### Calculated values of band gap and ionisation energy across films that contain aluminium

Below we give the band gap and ionisation energy for 9 films that contain aluminium, as calculated with r2SCAN in the unnamed plane-wave code. A preceding relaxation with PBE provides the crystal structures used here.

```
crystal,crystal structure,film,band gap (eV),ionisation energy (eV)
Al2Ga3SbAs4(010),Imm2,6.2 Å,0.2,5.02
AlWMo2N4(010),Cm,6.2 Å,0.2,4.01
GaAlSb2(11-20),R3m,8.8 Å,1.0,4.94
La2AlFeO6(11-20),R-3,11.1 Å,1.4,5.49
Al2AsP(010),Cm,7.9 Å,1.6,5.84
ScAlIn2N4(010),Cm,3.4 Å,1.9,5.10
Al5P3N2(11-20),R3m,3.6 Å,2.3,5.79
Al5InN6(10-10),P31m,9.6 Å,2.8,6.26
Al2O3(100),Pbcn,3.5 Å,3.6,6.41
```

A larger band gap mostly goes with a higher ionisation energy in this set. GaAlSb2(11-20) and Al2Ga3SbAs4(010) illustrate a departure: the band gap is 1.0 eV for GaAlSb2(11-20) and 0.2 eV for Al2Ga3SbAs4(010), but the ionisation energy of GaAlSb2(11-20) (4.94 eV) is lower than that of Al2Ga3SbAs4(010) (5.02 eV).